The maximum atomic spin moments shown for these 13 crystals of two elements come from PBE calculations run in Elk. The crystal structures were relaxed with PBEsol beforehand. The column of mean atomic mass is taken from the formula of each crystal.

| crystal | structure | max. spin moment of an atom (μB) | mean atomic mass (u) |
|---|---|---|---|
| TiSi2 | fluorite | 0.000 | 34.7 |
| AlNi3 | Cu3Au type | 0.183 | 50.8 |
| CoSi | CsCl type | 0.518 | 43.5 |
| Ni3Pt | Cu3Au type | 0.679 | 92.8 |
| NiO | rock salt | 1.292 | 37.3 |
| NiO | zinc blende | 1.414 | 37.3 |
| FeRh | CsCl type | 3.170 | 79.4 |
| MnS | NiAs type | 3.188 | 43.5 |
| MnTe | rock salt | 3.955 | 91.3 |
| TbAs | rock salt | 5.881 | 116.9 |
| EuGe2 | CdI2 type | 6.674 | 99.1 |
| GdSb | rock salt | 6.904 | 139.5 |
| GdP | rock salt | 6.928 | 94.1 |

At 6.928 μB, the maximum atomic spin moment of GdP is the largest in the table. That of TiSi2, at 0.000 μB, is the smallest. Where the mean atomic mass is higher, the maximum atomic spin moment is usually larger as well. Ni3Pt runs against this: its mean atomic mass is higher than that of MnS (92.8 u against 43.5 u), yet its maximum atomic spin moment is smaller (0.679 μB against 3.188 μB). With almost equal mean atomic mass, 92.8 u for Ni3Pt and 94.1 u for GdP, the two differ clearly in maximum atomic spin moment: 0.679 μB against 6.928 μB.